### Computed band gap, mean nearest-neighbour distance and effective hole mass for crystals of space group P3m1 that contain sulfur

In the following table, 6 crystals of space group P3m1 that contain sulfur are compared by their band gap, mean nearest-neighbour distance and effective hole mass, as calculated with revPBE in SIESTA 5.4.2.

```
crystal     band gap (eV)  mean nearest-neighbour distance (Å)  hole mass (mₑ)
Pb2SeS               0.49                               3.0026             0.4
Cd4Pb2TeS5           1.03                               2.6870             1.3
Na2Li2SeS3           0.88                               2.5598             1.6
ZnPbS2               1.13                               2.5433             0.7
Mg6TeS5              1.42                               2.5246             0.5
NaLiS2               1.18                               2.5102             1.7
```

Among these crystals, Pb2SeS shows the largest mean nearest-neighbour distance (3.0026 Å), while NaLiS2 shows the smallest (2.5102 Å). Crystals with a larger mean nearest-neighbour distance generally have a smaller band gap. Against this tendency, the band gap of Cd4Pb2TeS5 is larger than that of Na2Li2SeS3, 1.03 eV as opposed to 0.88 eV, even though Cd4Pb2TeS5 has the larger mean nearest-neighbour distance of the two (2.6870 Å as opposed to 2.5598 Å).